**Table of density of states at the Fermi level and density of states near the Fermi level for crystals of two elements**

The table below lists the density of states at the Fermi level and density of states near the Fermi level of 13 crystals of two elements. All values were calculated with PBE in SIESTA.

```
crystal    structure  DOS at the Fermi level (states/eV per atom)  DOS within 0.2 eV of the Fermi level (states/eV per atom)
RuSi2       fluorite                                        0.902                                                        0.8
InPt3     Cu3Au type                                        0.862                                                        0.8
MoN          WC type                                        0.553                                                        0.6
Al4Ni3          C2/m                                        0.522                                                        0.5
CdTe       rock salt                                        0.485                                                        0.4
YGa2          P6/mmm                                        0.423                                                        0.4
Zr3O            R-3c                                        0.394                                                        0.4
TaC      zinc blende                                        0.362                                                        0.4
ScBi       rock salt                                        0.188                                                        0.2
ScSb       rock salt                                        0.171                                                        0.2
LaB6           Pm-3m                                        0.137                                                        0.1
ScP        rock salt                                        0.125                                                        0.1
TaN          WC type                                        0.034                                                        0.0
```

The highest density of states at the Fermi level in the table belongs to RuSi2 (0.902 states/eV per atom). The lowest density of states at the Fermi level belongs to TaN (0.034 states/eV per atom). The density of states near the Fermi level and the density of states at the Fermi level tend to go together here. Where the density of states near the Fermi level is higher, the density of states at the Fermi level is mostly higher as well. A mean density of states at the Fermi level of 0.161 states/eV per atom is found for the 3 crystals that contain scandium, against 0.467 states/eV per atom for all other crystals in the table.